**Work function, net spin moment per atom and density of states near the Fermi level of films with (100) faces: calculated values**

Below are 9 films with (100) faces. Their work function, net spin moment per atom and density of states near the Fermi level were computed at the PBE level with VASP.

```json
[
  {"crystal": "VO2(100)", "crystal structure": "P4_2/mnm", "film": "11.5 Å", "work function (eV)": 5.796, "net moment per atom (μB)": 0.33, "DOS within 0.2 eV of the Fermi level (states/eV per atom)": 0.456},
  {"crystal": "VTeO(100)", "crystal structure": "Cmmm", "film": "12.8 Å", "work function (eV)": 4.979, "net moment per atom (μB)": 0.39, "DOS within 0.2 eV of the Fermi level (states/eV per atom)": 0.590},
  {"crystal": "NiPd(100)", "crystal structure": "C2/m", "film": "8.7 Å", "work function (eV)": 5.046, "net moment per atom (μB)": 0.55, "DOS within 0.2 eV of the Fermi level (states/eV per atom)": 1.633},
  {"crystal": "CrTeC(100)", "crystal structure": "Pmn2_1", "film": "5.1 Å", "work function (eV)": 4.491, "net moment per atom (μB)": 0.69, "DOS within 0.2 eV of the Fermi level (states/eV per atom)": 0.372},
  {"crystal": "Fe2Ni3(100)", "crystal structure": "–", "film": "7 Å, Ni at the surface", "work function (eV)": 4.505, "net moment per atom (μB)": 1.49, "DOS within 0.2 eV of the Fermi level (states/eV per atom)": 1.127},
  {"crystal": "Fe3Ni2Pt(100)", "crystal structure": "Cmmm", "film": "7.3 Å", "work function (eV)": 4.677, "net moment per atom (μB)": 1.69, "DOS within 0.2 eV of the Fermi level (states/eV per atom)": 1.088},
  {"crystal": "FeCoPd(100)", "crystal structure": "I4mm", "film": "7.0 Å", "work function (eV)": 4.332, "net moment per atom (μB)": 1.71, "DOS within 0.2 eV of the Fermi level (states/eV per atom)": 0.942},
  {"crystal": "MnFeCo5(100)", "crystal structure": "–", "film": "8 Å, Mn at the surface", "work function (eV)": 3.993, "net moment per atom (μB)": 2.16, "DOS within 0.2 eV of the Fermi level (states/eV per atom)": 1.129},
  {"crystal": "MnFe6(100)", "crystal structure": "C2/m", "film": "4.4 Å", "work function (eV)": 4.175, "net moment per atom (μB)": 2.45, "DOS within 0.2 eV of the Fermi level (states/eV per atom)": 1.323}
]
```

Next we compare the net spin moment per atom with the work function. Crystals with a larger net spin moment per atom mostly have a smaller work function. An example against the trend is Fe3Ni2Pt(100) compared with CrTeC(100). With 1.69 μB against 0.69 μB, Fe3Ni2Pt(100) has the larger net spin moment per atom. Its work function, however, is larger: 4.677 eV against 4.491 eV. The work function ranges from 3.993 eV for MnFeCo5(100) to 5.796 eV for VO2(100). So VO2(100) has the largest value, and MnFeCo5(100) has the smallest. Consider only the 5 crystals that contain iron. Their mean work function comes to 4.336 eV. The remaining crystals give a mean of 5.078 eV.